### Elastic constant C33, elastic constant C13 and formation energy for a set of crystals of space group P4/mmm

For this part of the work we calculated the elastic constant C33, elastic constant C13 and formation energy of 9 crystals of space group P4/mmm, using PET-MAD-S 1.6 as implemented in UPET, and the results are collected in the table below.

| crystal | C33 (GPa) | C13 (GPa) | formation energy (eV/atom) |
|---|---|---|---|
| NbPtMo2 | 273.84 | 157 | -0.1454 |
| Ta3Nb | 154.91 | 115 | -0.0030 |
| TaVAl6 | 280.86 | 47 | -0.3510 |
| Ag2ClF | 109.43 | 44 | -0.8661 |
| LiCuCl2 | 68.72 | 39 | -1.2519 |
| Al2SbAs | 150.30 | 36 | -0.0454 |
| CaPb3Se2S2 | 125.35 | 19 | -1.0962 |
| SrLi4Se2Cl2 | 46.38 | 17 | -1.7651 |
| Cs2AuAsCl6 | 30.23 | 13 | -1.2949 |

The highest formation energy in the table belongs to Ta3Nb (-0.0030 eV/atom), and the lowest to SrLi4Se2Cl2 (-1.7651 eV/atom). Looking across the table, the formation energy and the elastic constant C33 mostly move together, so that a higher formation energy usually comes with a higher elastic constant C33. Against this trend, Ta3Nb combines a higher formation energy than TaVAl6 (-0.0030 eV/atom versus -0.3510 eV/atom) with an elastic constant C33 that is lower (154.91 GPa versus 280.86 GPa). Taking the mean formation energy separately, we obtain -1.2945 eV/atom for the 4 crystals that contain chlorine and -0.3282 eV/atom for all others. Not all of the crystals considered here are necessarily accessible in practice, as calculations of this kind cannot show that, and some exist only on paper.